The table lists the static permittivity and effective electron mass of 15 crystals that contain oxygen, calculated with r2SCAN in the unnamed code.

```
crystal      structure  static relative permittivity  electron mass (mₑ)
KNaNb2O6           R3m                          52.0                0.78
ScTa3O9           Pnma                          49.2                1.13
Ba2ZrPbO6        Fm-3m                          37.1                0.38
Ca2SiGeO6        Fm-3m                          24.5                0.32
Sr2SiGeO6        Fm-3m                          19.5                0.27
ScGaO3              Cm                          16.5                0.47
BaSr3O8           Immm                          14.1                0.61
NaLiNb2O6         C2/c                          13.9                3.42
ZnSiO3            Imm2                          12.3                0.36
Ca2PH3O6         P-62m                          12.0                0.59
Y2ScCuAg2O6         C2                          11.3                0.67
Ba2CuO2F          R-3m                          11.3                1.16
AlGa2Ag3O6        C2/m                          10.4                0.40
HfSn3O8           C222                           9.5                0.34
Na2SO4            Fddd                           5.3                0.53
```

The table shows no clear relation between the effective electron mass and the static permittivity. The static permittivity ranges from 5.3 for Na2SO4 to 52.0 for KNaNb2O6. These calculations do not show whether every crystal listed can actually be made. Some are known only on paper.